Using PBEsol in Quantum ESPRESSO 7.5, we calculated the maximum gap near the Fermi level and defect formation energy of 8 point defects in crystals that contain arsenic, which the table below summarizes.

| crystal | crystal structure | defect | max. gap near the Fermi level (eV) | defect formation energy (eV) |
|---|---|---|---|---|
| Al2AsP | P-4m2 | O interstitial, cell of 33 atoms | 1.31 | -1.970 |
| AlGa2AsP2 | P3m1 | Al-on-Ga antisite (next to 3 As and 1 P), cell of 24 atoms | 1.23 | -0.248 |
| Al2Ga3As4P | R3m | O interstitial, cell of 31 atoms | 0.97 | -2.222 |
| Ga3InAs2P2 | Pmm2 | P vacancy (next to 2 Ga and 2 In), +1% biaxial strain in the (001) plane, cell of 31 atoms | 0.40 | 2.686 |
| Al4SbAs2P | Pm | Al vacancy (next to 3 As and 1 Sb), cell of 31 atoms | 0.36 | 2.797 |
| GaAs | wurtzite | F interstitial, cell of 37 atoms | 0.32 | -1.889 |
| RuAsP | Pmn2_1 | As vacancy, cell of 23 atoms | 0.24 | 3.058 |
| Ga3SbAsP | Imm2 | Sb interstitial, cell of 31 atoms | 0.21 | 2.929 |

The largest maximum gap near the Fermi level in the set belongs to the O interstitial in Al2AsP, at 1.31 eV, while the Sb interstitial in Ga3SbAsP has the smallest maximum gap near the Fermi level, at 0.21 eV. Where the maximum gap near the Fermi level is larger, the defect formation energy is usually lower. The P vacancy in Ga3InAs2P2 departs from this trend. Its maximum gap near the Fermi level is larger than that of the F interstitial in GaAs (0.40 eV against 0.32 eV), yet its defect formation energy is higher (2.686 eV against -1.889 eV). Averaged over the 4 crystals that contain aluminium, the maximum gap near the Fermi level is 0.97 eV, against 0.29 eV for the other crystals.

Energies are given for neutral defects, with the pure elements as the source and sink of exchanged atoms.